### Results for gallium-doped crystals: distance to the site's neighbours, substitution energy and change in volume per atom

Using SevenNet with SevenNet-l3i5, we computed the distance to the site's neighbours, substitution energy and change in volume per atom of 11 gallium-doped crystals. The table gives the values.

```
crystal	crystal structure	defect	mean distance to neighbours (Å)	substitution energy (eV)	change in volume (%)
FeCoPt2	P4/mmm	Ga-doped, cell of 32 atoms	2.7154	-1.210	-0.038
SiGe2Sn3N8	Imm2	Ga-doped, cell of 28 atoms	2.1344	-0.432	-0.211
PtGe	Pnma	Ga-doped, cell of 32 atoms	2.6298	-0.373	-0.119
ZnCdSe2	R3m	Ga-doped, cell of 28 atoms	2.4697	-0.156	-1.514
NiSi2	fluorite	Ga-doped, cell of 24 atoms	2.4051	-0.142	0.548
SiGe5N8	Pm	Ga-doped, cell of 28 atoms	1.9183	0.698	1.532
FeCo3B4	Pm	Ga-doped, cell of 32 atoms	2.2525	1.581	2.139
SiC	wurtzite	Ga-doped, −0.75% biaxial strain in the (0001) plane, cell of 36 atoms	2.0102	1.674	0.333
Al2InN3	P3m1	Ga-doped, cell of 36 atoms	2.0100	1.748	0.558
Si3Sn3N8	P-6	Ga-doped, cell of 28 atoms	1.9446	2.394	2.099
Mg2SiO4	P-3m1	Ga-doped, cell of 42 atoms	1.8758	4.623	1.053
```

- On the whole, the substitution energy tended to be lower where the distance to the site's neighbours was larger.
- The trend did not hold for Ga-doped ZnCdSe2 and Ga-doped SiGe2Sn3N8: Ga-doped ZnCdSe2 had the larger distance to the site's neighbours (2.4697 Å, against 2.1344 Å for Ga-doped SiGe2Sn3N8), but its substitution energy, -0.156 eV, was higher than that of Ga-doped SiGe2Sn3N8, -0.432 eV.
- At the top of the range for distance to the site's neighbours was Ga-doped FeCoPt2 with 2.7154 Å. At the bottom was Ga-doped Mg2SiO4 with 1.8758 Å.